Calculated degree of spin polarisation near the Fermi level and density of states near the Fermi level for crystals of space group P-6m2

The following degree of spin polarisation near the Fermi level and density of states near the Fermi level of 8 crystals of space group P-6m2 were calculated with VASP 6.6.1 at the rSCAN level. The geometries were relaxed with PBE prior to these calculations. Mean atomic masses are taken from the formulas, not from the calculations.

| crystal | degree of spin polarisation (%) | mean atomic mass (u) | DOS within 0.2 eV of the Fermi level (states/eV per atom) |
|---|---|---|---|
| Fe2CoPd | 75 | 69.26 | 1.130 |
| CoNi2Pd | 70 | 70.68 | 1.080 |
| CoRu2Mo | 13 | 89.26 | 1.013 |
| Co3Rh | 60 | 69.93 | 0.844 |
| Co3Pd | 66 | 70.80 | 0.824 |
| CoCu3 | 38 | 62.39 | 0.494 |
| CoAg3 | 40 | 95.64 | 0.437 |
| Mn2CoPd | 10 | 68.81 | 0.346 |

Among these crystals, the highest degree of spin polarisation near the Fermi level belongs to Fe2CoPd and the lowest degree of spin polarisation near the Fermi level to Mn2CoPd. The degree of spin polarisation near the Fermi level tends to follow the density of states near the Fermi level: a higher density of states near the Fermi level usually comes with a higher degree of spin polarisation near the Fermi level. CoRu2Mo and Co3Pd go against this tendency: CoRu2Mo has the higher density of states near the Fermi level (1.013 states/eV per atom against 0.824 states/eV per atom), yet its degree of spin polarisation near the Fermi level is lower (13 % against 66 %).